The table below lists the lattice parameter c and formation energy of 8 crystals of space group Pmm2 that contain nitrogen, calculated with rSCAN in VASP. Note on the mean atomic mass: it follows from the composition and is not an output of the calculations.

| crystal | c (Å) | formation energy (eV/atom) | mean atomic mass (u) |
|---|---|---|---|
| AlGaBiN | 6.0010 | -0.134 | 80 |
| AlAsPN | 4.4901 | -0.169 | 37 |
| AlBPN | 4.7880 | -0.433 | 21 |
| AlGaPN | 4.8992 | -0.638 | 35 |
| TiWN2 | 4.9423 | -1.228 | 65 |
| TiMoN2 | 4.9389 | -1.284 | 43 |
| TiNbN2 | 5.0660 | -1.489 | 42 |
| YSc2InN4 | 6.5607 | -1.554 | 44 |

Crystals with a larger lattice parameter c generally have a higher mean atomic mass as well, although the trend is not without exceptions. AlBPN and AlAsPN go against this tendency. AlBPN has the larger lattice parameter c (4.7880 Å against 4.4901 Å), yet its mean atomic mass is lower (21 u against 37 u). Although the lattice parameter c of AlGaPN (4.8992 Å) is close to that of TiWN2 (4.9423 Å), their mean atomic mass differs markedly: 35 u against 65 u.